Crystals of three elements and their calculated minimum direct gap, formation energy, volume per atom and density

The table below lists the minimum direct gap, formation energy, volume per atom and density of 11 crystals of three elements, calculated with revPBE in GPAW 26.7.0.

```
crystal   structure  minimum direct gap (eV)  formation energy (eV/atom)  volume per atom (Å³)  density (g/cm³)
InAlN2         R-3m                    1.991                      -0.142                 10.86             6.49
B2PN           P3m1                    0.851                      -0.152                  8.98             3.08
MgZnO2          R3m                    1.649                      -1.885                 12.58             4.02
Ga2AsP          R3m                    0.617                      -0.380                 23.03             4.42
ScAuF4         R-3m                    0.906                      -2.470                 14.61             6.02
Cd2TeSe        P3m1                    0.266                      -0.547                 33.71             5.31
KNbSe3          R3m                    0.697                      -0.762                 29.17             4.20
NaMgAs       P4/nmm                    0.964                      -0.645                 24.11             2.81
Si5Ge6Sn      P-4m2                    0.414                       0.063                 23.62             4.07
NaBeAs     P6_3/mmc                    1.315                      -0.401                 19.79             2.99
SiGeO4         Cmmm                    2.463                      -1.847                  9.07             5.03
```

At the upper end of the minimum direct gap values is SiGeO4 with 2.463 eV. At the lower end is Cd2TeSe with 0.266 eV. The volume per atom and the minimum direct gap broadly move in opposite directions. Crystals with a larger volume per atom mostly have a smaller minimum direct gap. This does not hold for MgZnO2 and B2PN. Although the volume per atom of MgZnO2 is larger (12.58 Å³ compared with 8.98 Å³), its minimum direct gap is larger (1.649 eV compared with 0.851 eV). A comparison of KNbSe3 with Si5Ge6Sn also runs against the trend. With 29.17 Å³ against 23.62 Å³, KNbSe3 has the larger volume per atom, but its minimum direct gap of 0.697 eV is larger than that of Si5Ge6Sn, which is 0.414 eV.

Measured volumes are generally somewhat smaller than those from revPBE, and measured densities correspondingly somewhat higher.